## Lattice parameter c and density of states near the Fermi level of crystals of space group I4/mmm

The table below gives lattice parameter c and density of states near the Fermi level for 8 crystals of space group I4/mmm. All values were obtained from PBEsol+D3(BJ) calculations carried out in GPAW.

```json
[
  {"crystal": "SrN2", "c (Å)": 6.19, "DOS within 0.2 eV of the Fermi level (states/eV per atom)": 0.476},
  {"crystal": "BaN2", "c (Å)": 6.54, "DOS within 0.2 eV of the Fermi level (states/eV per atom)": 0.531},
  {"crystal": "RbN2", "c (Å)": 6.77, "DOS within 0.2 eV of the Fermi level (states/eV per atom)": 0.598},
  {"crystal": "CsN2", "c (Å)": 7.13, "DOS within 0.2 eV of the Fermi level (states/eV per atom)": 0.590},
  {"crystal": "AlAu2", "c (Å)": 8.77, "DOS within 0.2 eV of the Fermi level (states/eV per atom)": 0.228},
  {"crystal": "GaAu2", "c (Å)": 8.83, "DOS within 0.2 eV of the Fermi level (states/eV per atom)": 0.272},
  {"crystal": "MgAu2", "c (Å)": 8.91, "DOS within 0.2 eV of the Fermi level (states/eV per atom)": 0.299},
  {"crystal": "CeCu2Si2", "c (Å)": 9.64, "DOS within 0.2 eV of the Fermi level (states/eV per atom)": 1.092}
]
```

The largest lattice parameter c in the table belongs to CeCu2Si2 (9.64 Å), and the smallest to SrN2 (6.19 Å). For these crystals, knowing the lattice parameter c says little about the density of states near the Fermi level. Taking only the 4 crystals that contain nitrogen, the mean lattice parameter c comes to 6.66 Å. Over all other entries it is 9.04 Å.